# Calculated degree of spin polarisation near the Fermi level and maximum atomic spin moment of crystals that contain vanadium

Listed: 11 crystals that contain vanadium, with their degree of spin polarisation near the Fermi level and maximum atomic spin moment from optB88-vdW calculations in VASP. Before these calculations, the structures had been relaxed with PBE.

| crystal | structure | degree of spin polarisation (%) | max. spin moment of an atom (μB) |
|---|---|---|---|
| ZrVH3 | Cmcm | 23 | 0.49 |
| V3Fe3Sn2 | P-6m2 | 19 | 1.94 |
| VNiSi | half-Heusler | 82 | 0.80 |
| VSnH3 | Cmcm | 41 | 1.36 |
| HfVH3 | Cmcm | 25 | 0.51 |
| BaSrV2O6 | P-6m2 | 80 | 0.28 |
| VPbO3 | cubic perovskite | 19 | 0.35 |
| TaVSe4 | Cmmm | 72 | 1.63 |
| TaVGe2 | R-3m | 32 | 0.84 |
| VBO3 | R-3c | 100 | 1.90 |
| HfVAsP | Imm2 | 20 | 0.57 |

The maximum atomic spin moment is largest for V3Fe3Sn2 (1.94 μB) and smallest for BaSrV2O6 (0.28 μB). The maximum atomic spin moment does not follow the degree of spin polarisation near the Fermi level in any clear way.